### Longitudinal speed of sound and Poisson's ratio for a set of crystals that contain tellurium

Calculations with PBE, carried out in Quantum ESPRESSO 7.5, provide the longitudinal speed of sound and Poisson's ratio of the 11 crystals that contain tellurium listed in the table below. Whereas the other quantities were calculated, the mean atomic mass is fixed by the chemical formula.

| crystal | structure | mean atomic mass (u) | longitudinal speed of sound (km/s) | Poisson's ratio |
|---|---|---|---|---|
| Y2Te2Se | P-6m2 | 102.4 | 3.644 | 0.3631 |
| Hg4TeSe3 | P-43m | 145.9 | 2.767 | 0.3537 |
| Hg4Te3Se | P3m1 | 158.0 | 2.652 | 0.3491 |
| CdTe | zinc blende | 120.0 | 3.117 | 0.3325 |
| CdTe | rock salt | 120.0 | 3.228 | 0.3246 |
| CrTe | rock salt | 89.8 | 3.984 | 0.2913 |
| Zn3Te2Se | Imm2 | 88.4 | 3.855 | 0.2862 |
| MgTe2 | Pa-3 | 93.2 | 3.598 | 0.2604 |
| CaTe | rock salt | 83.8 | 4.027 | 0.2378 |
| Sr2TeSe | P4/mmm | 95.5 | 3.823 | 0.2355 |
| BeTe | zinc blende | 68.3 | 4.729 | 0.2117 |

Of the crystals in the table, BeTe has the highest longitudinal speed of sound (4.729 km/s) and Hg4Te3Se the lowest (2.652 km/s). Crystals with a higher mean atomic mass tend to have a lower longitudinal speed of sound, although the relation is not strict. The tendency does not hold for Y2Te2Se and MgTe2. The mean atomic mass is 102.4 u for Y2Te2Se and 93.2 u for MgTe2, but the longitudinal speed of sound of Y2Te2Se, 3.644 km/s, is higher than the 3.598 km/s of MgTe2.